# Computed bulk modulus, entropy at 298 K and heat capacity at 300 K for crystals that contain titanium

This report covers 9 crystals that contain titanium. Their bulk modulus, entropy at 298 K and heat capacity at 300 K were obtained from PET-OMAD-S calculations carried out in UPET and are given in the following table.

| crystal | bulk modulus (GPa) | entropy at 298 K (J/(K·mol of atoms)) | isobaric heat capacity at 300 K (J/(K·mol of atoms)) |
|---|---|---|---|
| Ti2AlB6 (R-3m) | 228.3 | 10 | 15 |
| HfTiC2 (P4/mmm) | 248.0 | 17 | 19 |
| Hf3TiC4 (Pm-3m) | 234.6 | 19 | 19 |
| TiSO (P2_13) | 151.0 | 20 | 21 |
| TiSi2 (Fddd) | 138.2 | 21 | 22 |
| ZrTi3Ni4Sn4 (P-43m) | 127.9 | 30 | 23 |
| Ti2Fe (I4/mcm) | 137.9 | 31 | 24 |
| Ti3Hg (Pm-3n) | 123.9 | 32 | 24 |
| HfTiNi2Sn2 (P-4m2) | 127.0 | 32 | 24 |

- Where the entropy at 298 K is higher, the bulk modulus is usually lower.
- The comparison of HfTiC2 with Ti2AlB6 runs against this tendency. Although the entropy at 298 K of HfTiC2 is higher, at 17 J/(K·mol of atoms) compared with 10 J/(K·mol of atoms), its bulk modulus of 248.0 GPa is higher than the 228.3 GPa of Ti2AlB6.
- At the upper end of the range, HfTiC2 reaches a bulk modulus of 248.0 GPa. At the lower end stands Ti3Hg, with 123.9 GPa.